This table gives calculated values of the density, mean nearest-neighbour distance and formation energy for 8 crystals that contain arsenic. The calculations used r2SCAN as implemented in GPAW.

```
crystal	density (g/cm³)	mean nearest-neighbour distance (Å)	formation energy (eV/atom)
In2AsN (Pmn2_1)	6.3	2.286	-0.0537
CdGeAs2 (Aem2)	5.5	2.467	-0.1216
GaIn2SbAs2 (Cm)	5.6	2.565	-0.3285
Zn2AsBr (R-3m)	5.8	2.645	-0.3601
AlIn3As4 (Cm)	5.2	2.547	-0.4515
Ga2AgAsSeS (C222_1)	5.2	2.406	-0.5174
Hf3As4 (C2/m)	8.9	2.661	-0.9986
BaMgAsF (P4/nmm)	4.5	2.673	-2.3057
```

The highest formation energy in the table belongs to In2AsN (-0.0537 eV/atom), the lowest to BaMgAsF (-2.3057 eV/atom). Crystals with a higher formation energy tend to have a smaller mean nearest-neighbour distance. GaIn2SbAs2 and Ga2AgAsSeS go against this tendency. The formation energy of GaIn2SbAs2 is higher (-0.3285 eV/atom against -0.5174 eV/atom), while its mean nearest-neighbour distance is larger: 2.565 Å against 2.406 Å.